### Density and band gap of crystals of space group Fm-3m

The table below lists the density and band gap of 15 crystals of space group Fm-3m, all calculated with PBEsol in Quantum ESPRESSO 7.5.

| crystal | density (g/cm³) | band gap (eV) |
|---|---|---|
| Na3P | 2.00 | 0.6 |
| Mg2CdH6 | 3.39 | 0.0 |
| Cs2NaAlH6 | 3.53 | 2.1 |
| Cs2LiAlH6 | 3.56 | 2.1 |
| MgSc6CdC2 | 3.82 | 0.0 |
| Cs2NiF6 | 4.21 | 1.7 |
| KLaTi2O6 | 5.25 | 1.8 |
| Ba2ScTiO6 | 5.76 | 0.0 |
| La2ScGaO6 | 6.62 | 3.1 |
| V3Fe | 7.27 | 0.0 |
| Tl2HgBiF6 | 7.54 | 0.0 |
| SrSn2PbO6 | 7.75 | 1.4 |
| Cu3Sn | 9.24 | 0.0 |
| MgWPb2O6 | 9.53 | 2.4 |
| Cu6AuPt | 12.86 | 0.0 |

The density spans the range from 2.00 g/cm³ for Na3P to 12.86 g/cm³ for Cu6AuPt. In this table the band gap and the density show no clear relation to each other. Of the crystals in the table, 3 contain hydrogen. Their mean density is 3.49 g/cm³, while the others have a mean of 6.82 g/cm³.